Below are 12 crystals of space group Cmcm that contain aluminium. The columns give their volume per atom, density and formation energy. These values come from PET-OMat-S calculations in UPET 0.3.1. The mean atomic mass is not a calculated result. It follows from the formula.

| crystal | volume per atom (Å³) | density (g/cm³) | mean atomic mass (u) | formation energy (eV/atom) |
|---|---|---|---|---|
| Sc2AlN3 | 10.65 | 4.1 | 26.49 | −1.63 |
| Al2GaN3 | 10.46 | 4.4 | 27.62 | −0.97 |
| MnAl6 | 15.29 | 3.4 | 30.98 | −0.18 |
| Al2GaP3 | 20.09 | 3.0 | 36.10 | −0.26 |
| Al3CoNiCu | 12.52 | 5.8 | 43.69 | −0.32 |
| Al3NiCuRh | 13.28 | 6.4 | 51.02 | −0.49 |
| Al2GaAs3 | 22.74 | 4.2 | 58.08 | −0.14 |
| YAlGe | 20.46 | 5.1 | 62.84 | −0.66 |
| HfTi2AlN | 14.93 | 7.0 | 63.04 | −1.02 |
| TiAlAg2 | 16.92 | 7.1 | 72.65 | −0.09 |
| Al2GaSb3 | 28.98 | 4.7 | 81.49 | 0.07 |
| AlW | 15.41 | 11.4 | 105.41 | 0.06 |

The largest volume per atom belongs to Al2GaSb3, with 28.98 Å³. The smallest belongs to Al2GaN3, with 10.46 Å³. The formation energy mostly grows with the volume per atom. A few crystals may break this pattern. An exception: YAlGe has a volume per atom of 20.46 Å³, above the 15.29 Å³ of MnAl6. Its formation energy, −0.66 eV/atom, is lower than the −0.18 eV/atom of MnAl6. The mean volume per atom is 12.01 Å³ for the 3 crystals that contain nitrogen. It is 18.41 Å³ for the others.